Here you find 15 crystals that contain sulfur with their bulk modulus and formation energy, each calculated with SevenNet-l3i5+D3(BJ) in SevenNet.

```
crystal         structure  bulk modulus (GPa)  formation energy (eV/atom)
AuAsP2S7               C2                25.3                     -0.1693
Si2Sb2Te3S3            P1                24.2                     -0.2893
ZnHg5S6                Pm                57.6                     -0.3128
In6Te2Se3S             Cm                23.8                     -0.4268
Sn3SeS5              P3m1                35.4                     -0.5063
GaIn2Se2S              Cm                29.7                     -0.5390
In2SeS              P-6m2                34.0                     -0.5436
SiGeS4              P-4m2                27.7                     -0.5446
GaInSeS                Pm                32.8                     -0.5785
HfSn2Se5S              Cm                31.5                     -0.7318
LiGaSeS        I2_12_12_1                43.1                     -1.0182
Mg3Zn2CdSe3S3        P31m                57.8                     -1.0453
Ba2Hf7S16             R-3                80.5                     -1.7521
SrS             rock salt                52.6                     -2.3109
Al6Cd4SO12          I-43m               101.1                     -2.3521
```

Al6Cd4SO12 has the highest bulk modulus in the table, 101.1 GPa, and In6Te2Se3S has the lowest, 23.8 GPa. As the formation energy rises, the bulk modulus tends to fall.

ZnHg5S6 and HfSn2Se5S go against the tendency. The formation energy of ZnHg5S6 is higher (-0.3128 eV/atom, compared with -0.7318 eV/atom), and still its bulk modulus is higher: 57.6 GPa compared with 31.5 GPa. You find a further exception in Sn3SeS5 and SiGeS4. Although Sn3SeS5 has the higher formation energy, -0.5063 eV/atom compared with -0.5446 eV/atom for SiGeS4, its bulk modulus of 35.4 GPa is higher than the 27.7 GPa of SiGeS4.